For this exercise, the transverse speed of sound and longitudinal speed of sound of 11 crystals of three elements were calculated with SevenNet-l3i5, using SevenNet, and collected in the table below. Unlike the other columns, the mean atomic mass was not calculated but taken from the chemical formula.

| crystal | transverse speed of sound (km/s) | mean atomic mass (u) | longitudinal speed of sound (km/s) |
|---|---|---|---|
| YGaO3 (R3c) | 3.2 | 41.33 | 6.03 |
| MnFe2Ni9 (P4/mmm) | 3.0 | 57.91 | 5.61 |
| ZrTi2C (Cmmm) | 2.3 | 49.74 | 5.00 |
| Pb5Se4S (Immm) | 1.7 | 138.39 | 3.12 |
| NbWMo2 (P2/m) | 2.2 | 117.16 | 5.20 |
| Sc2InN3 (P-3m1) | 4.2 | 41.13 | 7.41 |
| InNi3Sn2 (P6/mmm) | 2.0 | 88.05 | 4.34 |
| Co3NiO6 (R3) | 2.9 | 33.15 | 6.07 |
| Mg4Cd3O7 (C2/m) | 3.4 | 39.03 | 6.33 |
| In3AsN2 (P3m1) | 2.0 | 74.57 | 4.41 |
| TaVC2 (P-6m2) | 3.2 | 63.98 | 5.94 |

On the whole, the transverse speed of sound was higher where the longitudinal speed of sound was higher. Comparing Co3NiO6 with TaVC2 gave a counterexample. The longitudinal speed of sound of Co3NiO6, 6.07 km/s, was higher than that of TaVC2, 5.94 km/s, whereas its transverse speed of sound, 2.9 km/s, was lower than the 3.2 km/s found for TaVC2. In this set, the transverse speed of sound ranged from 1.7 km/s for Pb5Se4S to 4.2 km/s for Sc2InN3.